## Elastic constant C33, longitudinal speed of sound and transverse speed of sound of crystals of space group R-3m, a worked exercise

The table below lists the elastic constant C33, longitudinal speed of sound and transverse speed of sound of 8 crystals of space group R-3m, all calculated with PET-MAD-S 1.6 in UPET 0.3.1.

| crystal | C33 (GPa) | longitudinal speed of sound (km/s) | transverse speed of sound (km/s) |
|---|---|---|---|
| Hg2SeS | 96.39 | 3.011 | 1.272 |
| Nb5CN4 | 343.05 | 6.970 | 3.330 |
| Ta2Nb2MoC5 | 370.75 | 6.394 | 3.489 |
| In2CS | 208.80 | 5.182 | 2.924 |
| GeSn5N8 | 379.13 | 6.728 | 3.828 |
| Ga13C2 | 139.22 | 4.738 | 2.631 |
| Ga2CS | 309.43 | 6.657 | 3.776 |
| Tl2CS | 145.79 | 3.602 | 1.838 |

The longitudinal speed of sound and the transverse speed of sound broadly rise together: the crystals with a higher longitudinal speed of sound are, for the most part, those with a higher transverse speed of sound. This does not hold for every pair. Although the longitudinal speed of sound of Nb5CN4 (6.970 km/s) is higher than that of Ga2CS (6.657 km/s), the transverse speed of sound of Nb5CN4 is lower: 3.330 km/s against 3.776 km/s.